Below are 11 crystals that contain selenium with their effective hole mass and band gap. We computed them with rev-vdW-DF2, using VASP 6.6.1.

```
crystal      structure  hole mass (mₑ)  band gap (eV)
Zr2Sn2Se7S        P3m1             0.3          0.320
BePb4Se4S         I4mm             0.4          0.452
W2Mo2Te6SeS         Pm             2.6          0.602
Ge5Sn3Se8           P1             0.4          0.603
Ge3PbSe4            Pm             0.4          0.630
MoTeSe             R3m             1.2          0.660
GaSe            P6_3mc             0.2          0.672
In4Sb4Se3S          Cm             0.5          0.757
Ga4TeSeS2           Cm             0.4          0.780
Ga2SeS              Cm             0.3          0.887
Al2SeS           P-6m2             0.5          1.240
```

Knowing the effective hole mass of a crystal here does not tell much about its band gap.